## Crystals of space group R-3m: elastic constant C33 and Debye temperature

Calculations with EAM in LAMMPS 22 Jul 2025 gave the elastic constant C33 and Debye temperature shown here. The table contains 14 crystals of space group R-3m.

```
crystal	C33 (GPa)	elastic Debye temperature (K)
Fe6CoPt	384.7	421
Fe4Pd	324.8	408
Ni6Pt	305.8	373
Fe4Ni3	273.3	350
Co2Ni2Ag	256.2	349
Co4Ag3Pd	274.1	326
FePd4	283.5	302
FeCu	242.8	300
Co2Cu2Ag	237.6	287
Cu6Pt	238.9	281
CuAg	179.3	258
Ag4Pt	162.6	229
Cu6Au	236.0	222
AgAu4	206.5	171
```

The largest value of the elastic constant C33 is 384.7 GPa, for Fe6CoPt. The smallest is 162.6 GPa, for Ag4Pt. As a rule, a higher elastic constant C33 comes with a higher Debye temperature. The trend is clear but not strict. FePd4 and Fe4Ni3 form an exception. The elastic constant C33 of FePd4 is 283.5 GPa, against 273.3 GPa for Fe4Ni3. The Debye temperature of FePd4 is 302 K, which is lower than the 350 K of Fe4Ni3.